Below are the outward shift of the neighbours, maximum gap near the Fermi level and maximum shift of a host atom of 10 point defects in crystals that contain antimony. All values come from PBE+D3(BJ) calculations run in VASP.

```
crystal      crystal structure                                                                defect  mean outward shift of neighbours (Å)  max. gap near the Fermi level (eV)  max. shift of a host atom (Å)
Bi3SbTe5S                   Cm                            Bi vacancy (site 3 of 3), cell of 29 atoms                                −0.007                                 0.4                           0.31
Sb2TeSe2                   R3m  Te vacancy, +2% biaxial strain in the (0001) plane, cell of 34 atoms                                −0.147                                 0.2                           0.19
Sb2SeSI2                Pmn2_1                      Sb-on-I antisite (site 2 of 2), cell of 24 atoms                                −0.094                                 0.6                           0.50
ScBi2SbTe6                 R3m                            Te vacancy (site 2 of 6), cell of 29 atoms                                −0.153                                 0.2                           0.35
BiSb3Te6                    Cm                            Sb vacancy (site 3 of 3), cell of 29 atoms                                −0.036                                 0.3                           0.14
Sb4S4I3Br                   Pm                       I-on-S antisite (site 3 of 4), cell of 24 atoms                                 0.223                                 1.2                           0.43
Bi3SbTe6                   R3m                            Bi vacancy (site 3 of 3), cell of 29 atoms                                −0.050                                 0.5                           0.21
BiSbSe2                   P3m1                            Se vacancy (site 4 of 6), cell of 35 atoms                                −0.222                                 0.2                           0.22
SnBi2Sb2Te7              P-3m1                                          Bi vacancy, cell of 35 atoms                                −0.076                                 0.3                           0.18
ScSb3Te4Se2                R3m                     Sb-on-Te antisite (site 4 of 4), cell of 30 atoms                                −0.057                                 0.5                           0.13
```

Averaged over the 3 crystals that contain sulfur, the maximum gap near the Fermi level is 0.7 eV. For the rest it is 0.3 eV. Crystals with a larger outward shift of the neighbours mostly have a larger maximum gap near the Fermi level as well. The Sb vacancy in BiSb3Te6 departs from this pattern relative to the Sb-on-I antisite in Sb2SeSI2. Its outward shift of the neighbours is larger, −0.036 Å against −0.094 Å, while its maximum gap near the Fermi level is smaller, 0.3 eV against 0.6 eV.